## Table of elastic constant C11, density, elastic constant C33 and maximum zone-centre phonon frequency without LO shift for crystals that contain nitrogen

The table below holds the elastic constant C11, density, elastic constant C33 and maximum zone-centre phonon frequency without LO shift for 16 crystals that contain nitrogen. All values are computed with PET-MAD-S 1.6 in UPET 0.3.1.

| crystal | C11 (GPa) | density (g/cm³) | C33 (GPa) | max. phonon at Γ, no LO shift (cm⁻¹) |
|---|---|---|---|---|
| LiCSN (P6_3mc) | 18 | 1.32 | 73 | 2136.31 |
| Na2VNO6 (R32) | 58 | 2.56 | 34 | 1331.08 |
| Al3GaInN5 (R3m) | 343 | 4.79 | 415 | 830.00 |
| In5BN6 (P31m) | 262 | 6.91 | 288 | 790.62 |
| Sc3Al2InN6 (P3m1) | 249 | 4.06 | 219 | 780.26 |
| HfTaNb2N4 (P-6m2) | 498 | 11.51 | 572 | 686.52 |
| ZnSnN2 (R3m) | 264 | 6.49 | 254 | 657.82 |
| ZrHf5N6 (P-62m) | 456 | 12.74 | 512 | 635.03 |
| NbMo3N4 (P-6m2) | 432 | 8.86 | 570 | 620.84 |
| TiVCN (P4/mmm) | 448 | 5.56 | 507 | 611.33 |
| HfTi2NbN4 (P4mm) | 408 | 8.37 | 445 | 599.60 |
| RuWN2 (P6_3/mmc) | 407 | 13.04 | 436 | 579.72 |
| HfTiTaN3 (P3m1) | 379 | 11.70 | 362 | 558.09 |
| ZrHfTi2N4 (R-3m) | 403 | 8.15 | 385 | 555.30 |
| Zr2HfTa2N5 (R-3m) | 382 | 11.51 | 341 | 542.81 |
| Zr4HfN5 (R-3m) | 376 | 8.44 | 340 | 492.49 |

I find the highest elastic constant C33 for HfTaNb2N4 (572 GPa) and the lowest elastic constant C33 for Na2VNO6 (34 GPa). Crystals with a higher elastic constant C11 mostly have a higher elastic constant C33 as well. Compare Zr2HfTa2N5 with Al3GaInN5. With 382 GPa against 343 GPa, Zr2HfTa2N5 has a higher elastic constant C11, yet its elastic constant C33 of 341 GPa is lower than the 415 GPa of Al3GaInN5. The 3 crystals that contain niobium have a mean elastic constant C33 of 529 GPa, the others one of 320 GPa.